# Density of states near the Fermi level, mean nearest-neighbour distance, surface energy and work function for a set of films with (010) faces

The table below lists the density of states near the Fermi level, mean nearest-neighbour distance, surface energy and work function of 14 films with (010) faces, calculated with LDA in SIESTA.

| crystal | crystal structure | film | DOS within 0.2 eV of the Fermi level (states/eV per atom) | mean nearest-neighbour distance (Å) | surface energy (J/m²) | work function (eV) |
|---|---|---|---|---|---|---|
| Hf4ZnSn(010) | C2/m | 3.6 Å | 1.19 | 2.79 | 2.187 | 3.39 |
| PdBiSb(010) | P-1 | 10.9 Å | 0.46 | 2.74 | 0.646 | 4.48 |
| Li2RuSb2(010) | Cmcm | 21.0 Å | 0.42 | 2.71 | 0.247 | 3.89 |
| TiAl2(010) | Cmmm | 12.1 Å | 0.46 | 2.68 | 1.924 | 4.20 |
| Pd3Ir(010) | P2_1/m | 5.8 Å | 1.83 | 2.61 | 2.666 | 5.40 |
| VNi2(010) | Immm | 5.3 Å | 1.70 | 2.43 | 3.754 | 4.44 |
| ZrNiSi2(010) | Pmn2_1 | 11.4 Å | 0.48 | 2.41 | 2.554 | 3.21 |
| FeNiPd(010) | Imm2 | 3.5 Å | 1.39 | 2.38 | 2.858 | 4.66 |
| NiPtSi2(010) | Pmc2_1 | 11.7 Å | 0.48 | 2.30 | 2.611 | 4.79 |
| CoNiSi2(010) | Pmn2_1 | 15.6 Å | 0.56 | 2.24 | 3.233 | 4.96 |
| Zr3CN2(010) | Immm | 9.3 Å | 0.24 | 2.20 | 1.861 | 2.63 |
| ZnNiS4(010) | P2_1/c | 5.7 Å | 0.68 | 2.19 | 0.583 | 5.18 |
| IrWO4(010) | Cmmm | 13.4 Å | 0.34 | 1.94 | 1.404 | 4.86 |
| Ta2VCN2(010) | Amm2 | 4.5 Å | 0.79 | 1.91 | 4.043 | 4.04 |

In most cases, the crystals whose density of states near the Fermi level is higher are also those whose surface energy is higher. Not every pair fits. Take Pd3Ir(010) (density of states near the Fermi level 1.83 states/eV per atom, surface energy 2.666 J/m²) and Ta2VCN2(010) (density of states near the Fermi level 0.79 states/eV per atom, surface energy 4.043 J/m²): Pd3Ir(010) has the higher density of states near the Fermi level, yet its surface energy is lower.

A further exception appears when ZnNiS4(010) is compared with TiAl2(010). The density of states near the Fermi level of ZnNiS4(010) is higher, at 0.68 states/eV per atom versus 0.46 states/eV per atom, while the surface energy of ZnNiS4(010) is lower, at 0.583 J/m² versus 1.924 J/m². With 4.043 J/m², the surface energy of Ta2VCN2(010) is the highest in this table. The surface energy of Li2RuSb2(010), 0.247 J/m², is the lowest.